Computed minimum direct gap, ionisation energy and electron affinity for films that contain sulfur

Each row is one of 8 films that contain sulfur, and the columns give its minimum direct gap, ionisation energy and electron affinity as calculated with TPSS using VASP. The crystal structures were relaxed beforehand with another method, PBE.

```
crystal          crystal structure                   film  minimum direct gap (eV)  ionisation energy (eV)  electron affinity (eV)
Mg5TeSe3S(100)                Imm2                  4.3 Å                      2.8                   5.742                     3.0
Li2S(111)             antifluorite                 13.2 Å                      3.8                   4.692                     1.0
CdS(10-10)                  P6_3mc                 10.9 Å                      1.3                   5.765                     4.4
Zr3Ti3S4O8(001)                  –  8 Å, S at the surface                      1.5                   6.893                     5.4
SnPb2S3(010)                P2_1/m                  4.2 Å                      1.8                   4.786                     3.1
SiS2(110)                    I-42d                  9.5 Å                      2.6                   6.845                     4.2
SnS2(001)                    Fd-3m                 13.2 Å                      1.0                   6.037                     5.1
Pb2TeS(110)                 P4/mmm                  6.3 Å                      1.1                   4.507                     3.5
```

There is a clear tendency in the table. Crystals whose electron affinity is larger usually have an ionisation energy that is higher. Not every pair follows this. For Pb2TeS(110) and Mg5TeSe3S(100) the electron affinity is 3.5 eV and 3.0 eV, and the ionisation energy is 4.507 eV and 5.742 eV, so Pb2TeS(110) has the larger electron affinity but the lower ionisation energy. The ionisation energy ranges from 4.507 eV for Pb2TeS(110) up to 6.893 eV for Zr3Ti3S4O8(001).